### Crystals of space group Amm2 and their calculated density and mean nearest-neighbour distance

Listed below are the density and mean nearest-neighbour distance of 8 crystals of space group Amm2. The values were calculated with VASP 6.6.1 at the r2SCAN level.

| crystal | density (g/cm³) | mean nearest-neighbour distance (Å) |
|---|---|---|
| Sr3ZrHfTiO9 | 6.0 | 2.135 |
| Ni3PdPt2Si3 | 10.7 | 2.390 |
| Ni2Pd2Pt2Si3 | 11.0 | 2.391 |
| NaLiTaNbSe6 | 3.7 | 2.465 |
| CdCu2SnTeSe3 | 5.8 | 2.497 |
| HfTi3Si8 | 5.1 | 2.499 |
| CsRbCu2S4 | 2.9 | 2.510 |
| Zr3HfSi8 | 5.6 | 2.565 |

The upper end of the mean nearest-neighbour distance range is occupied by Zr3HfSi8 (2.565 Å) and the lower end by Sr3ZrHfTiO9 (2.135 Å). As a general tendency, crystals whose density is higher have a smaller mean nearest-neighbour distance. This tendency is not followed by Ni2Pd2Pt2Si3 and Sr3ZrHfTiO9. Although the density of Ni2Pd2Pt2Si3 is higher (11.0 g/cm³ against 6.0 g/cm³), its mean nearest-neighbour distance of 2.391 Å is larger than the 2.135 Å of Sr3ZrHfTiO9. The trend is also broken by Zr3HfSi8 and NaLiTaNbSe6, since the density of Zr3HfSi8 (5.6 g/cm³) is higher than that of NaLiTaNbSe6 (3.7 g/cm³), while the mean nearest-neighbour distance of Zr3HfSi8 (2.565 Å) is larger than that of NaLiTaNbSe6 (2.465 Å).